### Density of states near the Fermi level and outward shift of the neighbours across a set of point defects in crystals that contain tin

The table below gives the density of states near the Fermi level and outward shift of the neighbours of 12 point defects in crystals that contain tin, calculated with PBE+D3(BJ) in VASP 6.6.1.

\begin{tabular}{lrrrr}
\hline
crystal & crystal structure & defect & DOS within 0.4 eV of the Fermi level (states/eV per atom) & mean outward shift of neighbours (Å) \\
\hline
TaSnSe2S2 & P3m1 & S vacancy (next to 3 Ta), cell of 23 atoms & 0.272 & 0.4 \\
PtSnSe3S & P3m1 & Sn-on-Se antisite (site 3 of 3), cell of 24 atoms & 0.338 & 0.0 \\
TaSnSe4 & P-3m1 & Se-on-Sn antisite, cell of 24 atoms & 0.316 & 0.0 \\
NbMo2SnS8 & P-6m2 & S-on-Mo antisite, cell of 36 atoms & 0.337 & 0.1 \\
Sn2TeS3 & P3m1 & S vacancy (site 3 of 3), cell of 23 atoms & 0.270 & -0.3 \\
GeSn3Se8 & C2/m & Sn vacancy (site 1 of 2), cell of 23 atoms & 0.260 & -0.3 \\
SnO & P4/nmm & O vacancy, +0.5\% biaxial strain in the (001) plane, cell of 31 atoms & 0.055 & 0.0 \\
TiSnSe4 & P-3m1 & Ti-on-Sn antisite, cell of 24 atoms & 0.365 & -0.1 \\
GeSnSe4 & P2/m & Ge-on-Sn antisite, +1.5\% biaxial strain in the (100) plane, cell of 24 atoms & 0.290 & -0.1 \\
Pt2SnSe6 & P-3m1 & Se-on-Sn antisite, cell of 36 atoms & 0.201 & 0.0 \\
TiSnSe2S2 & P3m1 & Sn-on-Ti antisite, cell of 24 atoms & 0.163 & 0.1 \\
TaSnS4 & P-3m1 & Sn-on-S antisite (next to 3 Ta), cell of 24 atoms & 0.375 & 0.1 \\
\hline
\end{tabular}

Of all the crystals listed, the Sn-on-S antisite in TaSnS4 has the highest density of states near the Fermi level (0.375 states/eV per atom) and the O vacancy in SnO the lowest (0.055 states/eV per atom). Sorting the table by outward shift of the neighbours does not put the density of states near the Fermi level in any recognisable order.